Mean nearest-neighbour distance and surface energy across films that contain ruthenium

The table below lists the mean nearest-neighbour distance and surface energy of 11 films that contain ruthenium, all calculated with PET-OMAD-S in UPET.

```
crystal         crystal structure    film  mean nearest-neighbour distance (Å)  surface energy (J/m²)
RuPb2(100)                 rutile   6.7 Å                                 2.67                    0.9
NiRuGe4(11-20)               R-3m   4.1 Å                                 2.39                    1.1
Al4RuMo(010)                 Cmmm  12.7 Å                                 2.59                    1.3
RuGe(110)               CsCl type  12.7 Å                                 2.54                    1.3
In3Ru(001)               P4_2/mnm  11.1 Å                                 2.65                    1.4
MgZrGaRu(110)               F-43m   6.8 Å                                 2.70                    1.5
ScRu(110)               CsCl type  11.2 Å                                 2.70                    2.0
AlGaRu2(110)               P4/mmm   6.3 Å                                 2.54                    2.0
RhRu(100)                      C2   5.7 Å                                 2.55                    3.0
IrRu(11-20)                  R-3m   4.0 Å                                 2.51                    3.2
RuRe(11-20)                  R-3m   9.5 Å                                 2.57                    3.3
```

The mean nearest-neighbour distance hardly separates RuGe(110) (2.54 Å) from RhRu(100) (2.55 Å), but the surface energy does: 1.3 J/m² for the first and 3.0 J/m² for the second. Mean nearest-neighbour distance and surface energy don't seem to be connected in any obvious way here.